### Films with (11-20) faces that contain phosphorus, with calculated ionisation energy, electron affinity and minimum direct gap

This table holds calculated ionisation energy, electron affinity and minimum direct gap for 8 films with (11-20) faces that contain phosphorus. The method was PBE+D3(BJ), and the program VASP. The crystal structures had been relaxed beforehand with a different method, PBEsol.

```
crystal             crystal structure   film  ionisation energy (eV)  electron affinity (eV)  minimum direct gap (eV)
Al3AsP2(11-20)                   P3m1  9.8 Å                   5.545                     4.7                      1.1
GaP(11-20)                   wurtzite  7.7 Å                   5.529                     3.8                      1.9
AlInAsP(11-20)                   P3m1  6.1 Å                   5.447                     4.4                      1.4
Ga2PN(11-20)                      R3m  7.0 Å                   5.280                     4.2                      1.1
Ga2In3As2P3(11-20)                R3m  8.2 Å                   5.097                     3.9                      1.3
Ga5As3P2(11-20)                   R3m  7.9 Å                   5.083                     4.0                      1.6
Al4PN3(11-20)                    P3m1  8.2 Å                   4.467                     3.5                      1.0
BaSrPI(11-20)                     R3m  9.2 Å                   3.243                     2.0                      1.3
```

A higher ionisation energy mostly goes together with a larger electron affinity in this table. Compared with Ga2PN(11-20), GaP(11-20) has a higher ionisation energy, 5.529 eV against 5.280 eV. Its electron affinity, however, is smaller: 3.8 eV against 4.2 eV. The electron affinity ranges from 2.0 eV for BaSrPI(11-20) to 4.7 eV for Al3AsP2(11-20).